**Density of states at the Fermi level and volume per atom of crystals that contain gold**

GPAW was used with PBEsol to calculate density of states at the Fermi level and volume per atom. The calculations cover 9 crystals that contain gold. The table below gives the results. The chemical formula alone gives the mean atomic mass. It is listed for reference, not as a calculated result.

```
crystal,DOS at the Fermi level (states/eV per atom),volume per atom (Å³),mean atomic mass (u)
CdAuP3 (C2/m),0.214,19.8,80.5
Ti3Au (Cu3Au type),1.730,16.3,85.1
MnAu (CsCl type),0.593,15.6,126.0
LuAuSn (P6_3mc),0.147,22.1,163.5
NaAu5 (P6/mmm),0.239,20.3,168.0
KAu5 (P6/mmm),0.246,21.1,170.7
Au5As (R32),0.309,17.5,176.6
RbAu5 (P6/mmm),0.234,21.6,178.4
AgAu7 (Pmmm),0.289,17.2,185.8
```

- The data show an inverse tendency. A higher density of states at the Fermi level generally comes with a smaller volume per atom.
- Compare KAu5 with CdAuP3. The density of states at the Fermi level is 0.246 states/eV per atom for KAu5 and 0.214 states/eV per atom for CdAuP3, so it is higher for KAu5. The volume per atom is 21.1 Å³ for KAu5 and 19.8 Å³ for CdAuP3, which is larger for KAu5.
- For Ti3Au, the density of states at the Fermi level is 1.730 states/eV per atom. No other crystal in the table reaches this value. At the other end, LuAuSn has the lowest density of states at the Fermi level, 0.147 states/eV per atom.